For each of 13 point defects in crystals that contain zinc, the table shows the maximum gap near the Fermi level, change in volume per atom and distance to the site's neighbours. These are calculated values (PBE, VASP).

| crystal | crystal structure | defect | max. gap near the Fermi level (eV) | change in volume (%) | mean distance to neighbours (Å) |
|---|---|---|---|---|---|
| ZnCdTe2 | P3m1 | Tl-doped, cell of 36 atoms | 0.268 | 1.46 | 3.00 |
| ZnAl2O4 | spinel | Co-doped, cell of 28 atoms | 1.449 | −0.12 | 1.95 |
| ZnIn4CdO8 | F-43m | Cl-doped, cell of 28 atoms | 0.764 | 4.38 | 2.63 |
| Zn2GeSnO6 | R3 | Sb-doped, cell of 40 atoms | 0.834 | 3.29 | 2.03 |
| Mg2Zn3O5 | R3m | Al-doped, cell of 30 atoms | 0.973 | −0.16 | 1.82 |
| ZnBeO2 | P3m1 | B-doped, cell of 36 atoms | 1.922 | 0.37 | 1.55 |
| Cu2ZnSnSe4 | I-4 | Pb-doped, cell of 32 atoms | 0.413 | 4.94 | 2.90 |
| Mg4Zn3O7 | R3m | 11.1% Ga | 1.767 | 1.40 | 2.09 |
| MgZn3O4 | P3m1 | Al-doped, cell of 32 atoms | 1.164 | −0.18 | 1.82 |
| MgZnO2 | Cm | 12.5% Al | 1.749 | −0.01 | 1.82 |
| MgZn2O3 | Cmc2_1 | Br-doped, cell of 24 atoms | 1.212 | 7.45 | 2.49 |
| Mg3Zn4CdS8 | Pm | 25% Al | 1.967 | 1.52 | 2.34 |
| ZnAl4CdO8 | F-43m | 12.5% Ge | 2.132 | 2.67 | 2.09 |

Crystals with a larger distance to the site's neighbours tend to have a larger change in volume per atom as well. Tl-doped ZnCdTe2 and Sb-doped Zn2GeSnO6 go against this. Tl-doped ZnCdTe2 has the larger distance to the site's neighbours (3.00 Å against 2.03 Å), yet its change in volume per atom is smaller (1.46 % against 3.29 %). Co-doped ZnAl2O4 and B-doped ZnBeO2 are another exception. Co-doped ZnAl2O4 has the larger distance to the site's neighbours (1.95 Å against 1.55 Å), yet its change in volume per atom is smaller than that of B-doped ZnBeO2: −0.12 % against 0.37 %. By change in volume per atom, Br-doped MgZn2O3 comes out on top with 7.45 % and Al-doped MgZn3O4 at the bottom with −0.18 %.